### The Poisson's ratio, maximum zone-centre phonon frequency without LO shift and elastic constant C11 of crystals of three elements

The table below listed the Poisson's ratio, maximum zone-centre phonon frequency without LO shift and elastic constant C11 of 11 crystals of three elements, all calculated with PET-OMat-S in UPET.

```
crystal   structure  Poisson's ratio  max. phonon at Γ, no LO shift (cm⁻¹)  C11 (GPa)
Ta3VC2         P3m1           0.3020                                643.76      419.6
Al3Co2Ir     P4/mmm           0.2586                                413.26      297.0
Ta2Si3C5        R3m           0.2781                                804.66      369.2
GaIn4P5         R3m           0.2684                                344.33      108.8
YTi2N      P6_3/mmc           0.3302                                520.17      147.8
TiMoN        I4_1md           0.3357                                611.53      386.7
Zr2FeCu3       R-3m           0.3435                                310.45      176.3
BiVO4         P-4m2           0.3192                                564.00      313.6
Fe5GeB2      I4/mcm           0.2669                                589.80      309.4
NbWSi2         R-3m           0.3253                                386.25      248.2
InCuSe2       I-42d           0.3315                                197.37       69.0
```

On the whole, the maximum zone-centre phonon frequency without LO shift was higher where the elastic constant C11 was higher. This did not hold for NbWSi2 and YTi2N. Although the elastic constant C11 was higher for NbWSi2 (248.2 GPa) than for YTi2N (147.8 GPa), the maximum zone-centre phonon frequency without LO shift of NbWSi2 (386.25 cm⁻¹) was lower than that of YTi2N (520.17 cm⁻¹). The highest maximum zone-centre phonon frequency without LO shift in the table belonged to Ta2Si3C5, at 804.66 cm⁻¹, while InCuSe2 had the lowest maximum zone-centre phonon frequency without LO shift, at 197.37 cm⁻¹.